# Results for crystals that contain nitrogen: densities of states near the Fermi level

For this report I calculated the densities of states near the Fermi level of 8 crystals that contain nitrogen with revPBE, using VASP, and the results are collected in the table. All structures were taken from an earlier relaxation with PBEsol. The mean atomic mass in the table is not a result of my calculations. It follows directly from the formula of each crystal.

```
crystal	structure	mean atomic mass (u)	DOS within 0.2 eV of the Fermi level (states/eV per atom)
NbMo2N3	I4/mmm	54.47	0.51
WMoN	Imma	97.93	0.50
VWN2	Imm2	65.70	0.50
NbMoN2	P-3m1	54.22	0.45
Ti2NbN3	I4/mmm	38.44	0.43
Ta2Nb3CN4	Amm2	70.87	0.33
NbVN2	Imm2	42.97	0.15
TaN	WC type	97.48	0.03
```

Comparing the density of states near the Fermi level with the mean atomic mass, I did not see a consistent pattern in these crystals. If I only take the 3 crystals that contain molybdenum, the mean density of states near the Fermi level is 0.49 states/eV per atom. The other crystals give a mean of 0.29 states/eV per atom.